Table of volume per atom and density for crystals of space group P-62m that contain carbon

This table gives calculated volume per atom and density for 8 crystals of space group P-62m that contain carbon. The method is PBE, and the program is VASP.

| crystal | volume per atom (Å³) | density (g/cm³) |
|---|---|---|
| Ge5C | 19.178 | 5.414 |
| Ti6Si2C | 14.219 | 4.612 |
| ZrRuC | 12.745 | 8.873 |
| Zn5TeC2 | 17.088 | 5.813 |
| TiRuC | 11.115 | 8.015 |
| Ti12Si4BC | 14.458 | 4.527 |
| Mo4P2C | 13.373 | 8.120 |
| HfRuC | 12.496 | 12.915 |

- The highest density belongs to HfRuC (12.915 g/cm³), the lowest density to Ti12Si4BC (4.527 g/cm³).
- As a rule, though not without exceptions, a larger volume per atom goes with a lower density in this table.
- Ge5C and Ti12Si4BC go against the tendency. With 19.178 Å³ against 14.458 Å³, the volume per atom of Ge5C is larger, while its density, 5.414 g/cm³, is higher than that of Ti12Si4BC, 4.527 g/cm³.
- Why is Ge5C the denser crystal despite its larger volume per atom? Its atoms are heavier on average, 63 u compared with 39 u for Ti12Si4BC. Since density is mean atomic mass divided by volume per atom, this accounts for the difference.
- The 3 crystals that contain ruthenium have a mean density of 9.934 g/cm³, the others one of 5.697 g/cm³.